Calculated mean nearest-neighbour distance and surface energy of films that contain hafnium

The table below lists the mean nearest-neighbour distance and surface energy of 11 films that contain hafnium, all calculated with PET-OMat-S in UPET.

| crystal | crystal structure | film | mean nearest-neighbour distance (Å) | surface energy (J/m²) |
|---|---|---|---|---|
| ZrHf3(11-20) | P-6m2 | 6.4 Å | 3.04 | 1.805 |
| ZrHf(11-20) | WC type | 4.8 Å | 2.96 | 1.641 |
| MgHf(11-20) | WC type | 6.1 Å | 2.92 | 1.185 |
| HfGa(11-20) | WC type | 9.4 Å | 2.75 | 1.202 |
| HfCuGe(001) | I4/mmm | 20.0 Å | 2.63 | 1.567 |
| HfSi(001) | Pnma | 7.9 Å | 2.56 | 2.207 |
| HfTiSi2(010) | P2_1/m | 5.6 Å | 2.50 | 1.805 |
| HfTiCo2Sb2(11-20) | R3m | 8.4 Å | 2.46 | 1.695 |
| Hf2CN(010) | C2/m | 4.9 Å | 2.22 | 3.197 |
| HfSiC2(11-20) | P6_3mc | 5.0 Å | 1.91 | 1.598 |
| HfTiO4(100) | I-4m2 | 5.9 Å | 1.90 | 0.756 |

The mean nearest-neighbour distance is largest for ZrHf3(11-20), at 3.04 Å, and smallest for HfTiO4(100), at 1.90 Å. Sorting the crystals by surface energy leaves the mean nearest-neighbour distance scattered, so within this table the two are not clearly related. The crystals HfCuGe(001) and HfSiC2(11-20) have nearly the same surface energy, 1.567 J/m² and 1.598 J/m², yet their mean nearest-neighbour distance differs clearly: 2.63 Å against 1.91 Å.